Listed are 13 films that contain oxygen with their electron affinity, ionisation energy and band gap, all computed at the PBE+D3(BJ) level in Quantum ESPRESSO. Structures had been relaxed with PBE before these calculations.

| crystal | crystal structure | film | electron affinity (eV) | ionisation energy (eV) | band gap (eV) |
|---|---|---|---|---|---|
| CsRbO(11-20) | – | 8 Å, Rb at the surface | 1.457 | 1.829 | 0.372 |
| SnO2(001) | – | 8 Å, Sn at the surface | 5.960 | 6.432 | 0.471 |
| Cs2O(11-20) | – | 8 Å, Cs at the surface | 1.433 | 2.025 | 0.591 |
| Si2SO3(100) | – | 8 Å, S at the surface | 3.675 | 4.392 | 0.717 |
| Zn3Se2O(10-10) | – | 10 Å, O at the surface | 4.564 | 5.483 | 0.919 |
| Bi2SeO2(101) | I4/mmm | 11.2 Å | 3.220 | 4.561 | 1.341 |
| MgZnO2(11-20) | P3m1 | 8.2 Å | 3.652 | 5.768 | 2.116 |
| BaHgO2(11-20) | R-3m | 8.4 Å | 2.060 | 4.230 | 2.170 |
| GeO2(100) | rutile | 4.5 Å | 6.096 | 8.574 | 2.478 |
| Al2O3(11-20) | R-3 | 9.7 Å | 3.650 | 7.353 | 3.703 |
| SiGeO4(100) | P-42_1m | 4.4 Å | 4.134 | 7.841 | 3.707 |
| LaClO(100) | P4/nmm | 8.3 Å | 1.559 | 5.852 | 4.293 |
| SiO2(100) | – | 8 Å, O at the surface | 4.015 | 8.614 | 4.600 |

The electron affinity is largest for GeO2(100) and smallest for Cs2O(11-20), at 6.096 eV and 1.433 eV. Electron affinity and ionisation energy tend to rise together: a larger electron affinity mostly means a higher ionisation energy.

Si2SO3(100) is an exception: its electron affinity is larger than that of LaClO(100) (3.675 eV against 1.559 eV), yet its ionisation energy is lower (4.392 eV against 5.852 eV). Si2SO3(100) and Al2O3(11-20) are close in electron affinity, at 3.675 eV and 3.650 eV, yet far apart in ionisation energy, at 4.392 eV and 7.353 eV.